Table of electron affinity, ionisation energy, surface energy and minimum direct gap for films with (001) faces

Below are r2SCAN values of electron affinity, ionisation energy, surface energy and minimum direct gap for 9 films with (001) faces, all calculated with GPAW 26.7.0.

```
crystal	crystal structure	film	electron affinity (eV)	ionisation energy (eV)	surface energy (J/m²)	minimum direct gap (eV)
TaNO(001)	P2_1/c	5.2 Å	4.528	6.693	1.610	2.21
Na3SbS4(001)	I-43m	17.8 Å	3.964	6.466	0.274	2.50
MgGeO3(001)	Pnma	5.0 Å	3.598	6.453	1.423	3.01
SiO2(001)	rutile	6.7 Å	3.837	7.161	2.984	3.35
NaReO4(001)	I4_1/a	11.5 Å	4.582	8.402	0.246	3.82
PbF2(001)	Pnma	3.8 Å	1.931	6.925	0.223	5.21
RbCl(001)	rock salt	16.7 Å	0.836	6.314	0.128	5.48
CaCl2(001)	Pnnm	8.2 Å	1.577	7.469	0.422	5.89
NaBF4(001)	Cmcm	10.4 Å	0.886	9.741	0.165	9.13
```

The surface energy is highest for SiO2(001), at 2.984 J/m², and lowest for RbCl(001), at 0.128 J/m². The minimum direct gap is usually smaller where the surface energy is higher. The trend does not hold for SiO2(001) and Na3SbS4(001), among others: SiO2(001) has the higher surface energy of the two (2.984 J/m² against 0.274 J/m²) but a larger minimum direct gap (3.35 eV against 2.50 eV). The mean surface energy is 1.566 J/m² among the 4 crystals that contain oxygen and 0.242 J/m² among the rest.